For 8 crystals of space group Pm, I calculated the volume per atom, lattice parameter b and formation energy with PBE+D3(BJ), using VASP. The values are collected below.

| crystal | volume per atom (Å³) | b (Å) | formation energy (eV/atom) |
|---|---|---|---|
| Sb4TeSe3S2 | 26.347 | 4.018 | −0.2713 |
| ZrMoTe2Se2 | 23.784 | 3.538 | −0.6216 |
| ZrTi3Te2Se6 | 22.729 | 3.581 | −1.0550 |
| Mo2Sn2Se7S | 22.355 | 3.565 | −0.3547 |
| NbW3Te4SeS3 | 21.428 | 3.334 | −0.4914 |
| Re2W2Te3SeS4 | 20.034 | 3.296 | −0.3378 |
| WMo3Se3S5 | 18.247 | 3.198 | −0.8622 |
| W2Mo2SeS7 | 17.609 | 3.171 | −0.9331 |

The largest volume per atom in the table belongs to Sb4TeSe3S2 (26.347 Å³), and the smallest to W2Mo2SeS7 (17.609 Å³). There is a general tendency for the volume per atom to be larger in crystals whose lattice parameter b is larger, with some departures. Compare ZrTi3Te2Se6 with ZrMoTe2Se2. The lattice parameter b is 3.581 Å for ZrTi3Te2Se6 and 3.538 Å for ZrMoTe2Se2, so it is larger for ZrTi3Te2Se6, yet the volume per atom of ZrTi3Te2Se6, 22.729 Å³, is smaller than the 23.784 Å³ of ZrMoTe2Se2. The 4 crystals that contain tungsten have a mean volume per atom of 19.329 Å³, against 23.804 Å³ for the others.